### Calculated maximum atomic spin moment, density of states near the Fermi level, distance to the site's neighbours and change in volume per atom of point defects in crystals that contain cobalt

The table below lists the maximum atomic spin moment, density of states near the Fermi level, distance to the site's neighbours and change in volume per atom of 8 point defects in crystals that contain cobalt, calculated with PBEsol in VASP 6.6.1.

```
crystal   crystal structure                                              defect  max. spin moment of an atom (μB)  DOS within 0.4 eV of the Fermi level (states/eV per atom)  mean distance to neighbours (Å)  change in volume (%)
Sr2Co2O5             P4/mmm                                                5% N                              2.24                                                      0.580                            1.774                   0.4
Ba2CoWO6              Fm-3m                                             8.33% N                              2.68                                                      0.369                            1.868                  -1.0
Co3S4                 Fd-3m                                            16.7% Al                              1.05                                                      0.589                            2.255                   6.6
YCo5                 P6/mmm                                            6.67% Cu                              1.47                                                      1.353                            2.414                   0.4
CoCu2                I4/mmm                                              25% Fe                              2.53                                                      0.794                            2.495                  -0.1
Co                      hcp  2.78% Ag, −1.2% biaxial strain in the (0001) plane                              1.60                                                      0.982                            2.500                   1.0
Co2Ni3Pd               P3m1    16.7% Zn, −3% biaxial strain in the (0001) plane                              1.72                                                      1.125                            2.542                   0.9
TiCo2Sn             Heusler                                              25% Ni                              1.10                                                      0.734                            2.601                   0.3
```

The largest maximum atomic spin moment belongs to Ba2CoWO6 with 8.33% N, at 2.68 μB. The smallest belongs to Co3S4 with 16.7% Al, at 1.05 μB. In most cases, the crystal with the larger maximum atomic spin moment has the smaller change in volume per atom. Against the tendency, the change in volume per atom of Co2Ni3Pd with 16.7% Zn is larger than that of TiCo2Sn with 25% Ni (0.9 % against 0.3 %), even though Co2Ni3Pd with 16.7% Zn has the larger maximum atomic spin moment (1.72 μB against 1.10 μB).